**Energy above the bulk and mean nearest-neighbour distance of single layers from calculation**

The table below gives the energy above the bulk and mean nearest-neighbour distance for 11 single layers. All values were obtained from CHGNet 0.3.0+D3(BJ) calculations carried out in the chgnet package.

```
crystal,energy above the bulk (J/m²),mean nearest-neighbour distance (Å)
CaCdBr4,0.17,2.82
CdBr2,0.20,2.81
SnSe2,0.39,2.73
SnS2,0.36,2.59
ZrSnS4,0.40,2.58
ZrHfS4,0.35,2.55
GaInSe2,0.38,2.48
WMoS4,0.48,2.41
SiSeS,0.40,2.35
SnO2,0.37,2.12
ZnWO4,0.41,1.88
```

Among the crystals considered, CaCdBr4 has the largest mean nearest-neighbour distance (2.82 Å), whereas ZnWO4 has the smallest mean nearest-neighbour distance (1.88 Å). For the majority of entries, a crystal whose mean nearest-neighbour distance is larger than that of another has a lower energy above the bulk. Comparing ZrSnS4 and SnO2 shows a deviation from this behaviour, since ZrSnS4 combines a larger mean nearest-neighbour distance (2.58 Å against 2.12 Å) with an energy above the bulk that is higher (0.40 J/m² against 0.37 J/m²).